Calculated formation energy, minimum optical phonon frequency and Debye temperature of crystals of space group Amm2

For 11 crystals of space group Amm2, the formation energy, minimum optical phonon frequency and Debye temperature were calculated with PBE, using the unnamed code, and are collected in the table below.

<table>
<tr><th>crystal</th><th>formation energy (eV/atom)</th><th>min. optical phonon at Γ (cm⁻¹)</th><th>elastic Debye temperature (K)</th></tr>
<tr><td>Ga3InSb4</td><td>−0.14</td><td>34.08</td><td>225</td></tr>
<tr><td>In4SbAsP2</td><td>−0.17</td><td>36.93</td><td>240</td></tr>
<tr><td>CdCu3SeS3</td><td>−0.22</td><td>40.28</td><td>211</td></tr>
<tr><td>Ga4SbAsP2</td><td>−0.29</td><td>48.31</td><td>334</td></tr>
<tr><td>Al4SbAs2P</td><td>−0.40</td><td>57.16</td><td>374</td></tr>
<tr><td>Al4SbAsP2</td><td>−0.43</td><td>59.35</td><td>403</td></tr>
<tr><td>Pd4Pt2Si2Ge</td><td>−0.60</td><td>44.85</td><td>261</td></tr>
<tr><td>MgZnSn4O10</td><td>−1.68</td><td>73.25</td><td>439</td></tr>
<tr><td>Mg2ZnCdO4</td><td>−1.87</td><td>53.98</td><td>368</td></tr>
<tr><td>TaAlPb2O6</td><td>−2.18</td><td>26.76</td><td>356</td></tr>
<tr><td>MgZnSi4O10</td><td>−2.37</td><td>118.27</td><td>715</td></tr>
</table>

There is a general trend in the table. When the minimum optical phonon frequency is higher, the Debye temperature is in most cases higher as well. Compare CdCu3SeS3 with TaAlPb2O6: the minimum optical phonon frequency is higher for CdCu3SeS3 (40.28 cm⁻¹) than for TaAlPb2O6 (26.76 cm⁻¹), while the Debye temperature of CdCu3SeS3 (211 K) is lower than that of TaAlPb2O6 (356 K). This is an exception to the tendency. The minimum optical phonon frequency ranges from 26.76 cm⁻¹ for TaAlPb2O6 to 118.27 cm⁻¹ for MgZnSi4O10. Going down the group in the series Al4SbAsP2 59.35 cm⁻¹, Ga4SbAsP2 48.31 cm⁻¹, In4SbAsP2 36.93 cm⁻¹, the minimum optical phonon frequency falls without interruption. Averaged over the 3 crystals that contain magnesium, the minimum optical phonon frequency comes to 81.83 cm⁻¹, compared with 43.47 cm⁻¹ for the rest. Whether every crystal here can be made is not something these calculations answer, and some exist only on paper.